Mean nearest-neighbour distance and surface energy of films with (11-20) faces that contain nitrogen

Let's start with the table. It has 15 films with (11-20) faces that contain nitrogen, and the mean nearest-neighbour distance and surface energy for each come from calculations with PET-OMAD-S in UPET 0.3.1.

| crystal | crystal structure | film | mean nearest-neighbour distance (Å) | surface energy (J/m²) |
|---|---|---|---|---|
| In3SbPN(11-20) | P3m1 | 6.1 Å | 2.38 | 0.42 |
| Zr2CN(11-20) | R-3m | 4.9 Å | 2.23 | 3.35 |
| In2PN(11-20) | R3m | 5.7 Å | 2.21 | 0.73 |
| ScInN2(11-20) | R-3m | 6.5 Å | 2.11 | 2.05 |
| AlInSbN(11-20) | P3m1 | 9.7 Å | 2.11 | 0.18 |
| Nb2CN(11-20) | R-3m | 6.3 Å | 2.10 | 2.85 |
| WMoN2(11-20) | P-6m2 | 7.1 Å | 2.10 | 2.07 |
| ZrHfN2(11-20) | P-6m2 | 4.8 Å | 2.09 | 2.55 |
| Al2GaP2N(11-20) | P3m1 | 3.6 Å | 2.07 | 0.48 |
| NbMoN2(11-20) | P-6m2 | 4.4 Å | 2.01 | 2.00 |
| VMoN2(11-20) | P-6m2 | 7.1 Å | 1.99 | 2.20 |
| Ti4C3N(11-20) | R-3m | 6.0 Å | 1.98 | 3.63 |
| ScGa2InN4(11-20) | P3m1 | 5.0 Å | 1.95 | 1.51 |
| Al3GaPN3(11-20) | P3m1 | 5.0 Å | 1.91 | 1.31 |
| ScAlN2(11-20) | P3m1 | 8.4 Å | 1.90 | 1.52 |

Among these crystals, In3SbPN(11-20) has the largest mean nearest-neighbour distance, 2.38 Å, while ScAlN2(11-20) has the smallest, 1.90 Å. Knowing the surface energy of a crystal in this table doesn't really tell you much about its mean nearest-neighbour distance.